Table of band gaps for crystals of space group R-3

I computed the band gaps of 12 crystals of space group R-3 at the PBEsol level with GPAW, and the table below summarizes the values. Before these calculations, I relaxed all structures with PBE. The mean atomic mass in the table is not a result of the calculations but follows directly from the chemical formula.

| crystal | mean atomic mass (u) | band gap (eV) |
|---|---|---|
| Al2O3 | 20.39 | 5.5 |
| ScGaO3 | 32.54 | 4.2 |
| SnPbB2O6 | 44.35 | 3.1 |
| CsBiF6 | 56.98 | 3.0 |
| MgSnO3 | 38.20 | 2.5 |
| ZrMnB2O6 | 26.38 | 1.9 |
| MoSnH2O6 | 31.27 | 1.6 |
| TaNbAg2O6 | 58.56 | 1.4 |
| La2TiSnO6 | 54.04 | 1.4 |
| AlCoO3 | 26.78 | 1.1 |
| NaBiH6 | 29.75 | 0.0 |
| LuTiB2O6 | 34.05 | 0.0 |

I could not identify a clear trend linking the band gaps to the mean atomic masses in this set.